This table covers 15 crystals of space group Fm-3m that contain silicon. Listed are band gap, lattice parameter a, formation energy and density, calculated at the r2SCAN level with the unnamed code.

```
crystal,band gap (eV),a (Å),formation energy (eV/atom),density (g/cm³)
GaSi3,0.000,6.25,0.65,4.2
Cu7Si,0.000,7.17,-0.04,8.5
LiOsSi2O6,0.000,7.59,-0.67,5.3
Ca6SiGeN2,0.000,9.57,-0.81,2.8
Ca6SiSnN2,0.000,9.67,-0.85,3.0
TiCd2SiO6,1.150,7.40,-2.26,6.5
Ba2SiGeO6,0.821,7.70,-2.52,6.8
Sr2SiGeO6,2.092,7.46,-2.72,6.0
In2SiF6,4.085,8.44,-2.73,4.1
Ca2SiGeO6,3.001,7.30,-2.75,4.7
Ba2TiSiO6,2.615,7.77,-3.12,6.3
Ca2TiSiO6,2.881,7.41,-3.28,4.1
Sr2HfSiO6,4.914,7.74,-3.38,6.8
K2SiF6,8.602,8.04,-3.42,2.8
Cs2SiF6,8.094,8.88,-3.43,3.9
```

Going down the group gives a falling band gap at every step: Ca2SiGeO6 3.001 eV, Sr2SiGeO6 2.092 eV, Ba2SiGeO6 0.821 eV. Crystals with a higher formation energy mostly have a smaller band gap. The tendency does not hold for In2SiF6 and Ba2TiSiO6. With formation energy values of -2.73 eV/atom and -3.12 eV/atom, the band gap of In2SiF6 is larger: 4.085 eV against 2.615 eV. Mean band gap is 6.927 eV for the 3 crystals that contain fluorine and 1.456 eV for the rest. A similar formation energy does not mean a similar band gap: Sr2HfSiO6 and K2SiF6 have -3.38 eV/atom and -3.42 eV/atom, but 4.914 eV and 8.602 eV. Calculations like these say nothing about whether every crystal here can be made, and some are known only on paper.